Calculated formation energy and maximum atomic spin moment for crystals that contain europium

Below are the formation energy and maximum atomic spin moment of 11 crystals that contain europium. We calculated them with PBEsol, using VASP. The mean atomic mass is not a calculated result. It follows directly from the formula.

```
crystal     structure  formation energy (eV/atom)  max. spin moment of an atom (μB)  mean atomic mass (u)
LaEuP2O8        I-4m2                      -2.977                              6.03                    40
LaEuNi2O6      P4/mmm                      -2.111                              6.18                    50
EuTi2PbO6      P4/mmm                      -2.857                              6.45                    55
Eu2CuAgP2       P-6m2                      -0.876                              6.55                    90
EuIn2SiGe        I4mm                      -0.221                              6.56                    96
Eu2ZrTiO6      P4/mmm                      -3.273                              6.56                    54
EuSi2          P4_132                      -0.499                              6.56                    69
EuCd2As2        P-3m1                      -0.630                              6.59                   105
EuAg5          P6/mmm                      -0.169                              6.59                   115
SrEuTl4         P-6m2                      -0.395                              6.62                   176
Eu3In2O5F2     I4/mmm                      -2.499                              6.72                    67
```

The largest maximum atomic spin moment belongs to Eu3In2O5F2, with 6.72 μB. The smallest maximum atomic spin moment belongs to LaEuP2O8, with 6.03 μB. Compare the maximum atomic spin moment with the mean atomic mass. In most cases the crystal whose maximum atomic spin moment is larger also has the higher mean atomic mass. Eu3In2O5F2 and EuIn2SiGe break the pattern. With 6.72 μB against 6.56 μB, Eu3In2O5F2 has the larger maximum atomic spin moment. Its mean atomic mass of 67 u is lower than the 96 u of EuIn2SiGe.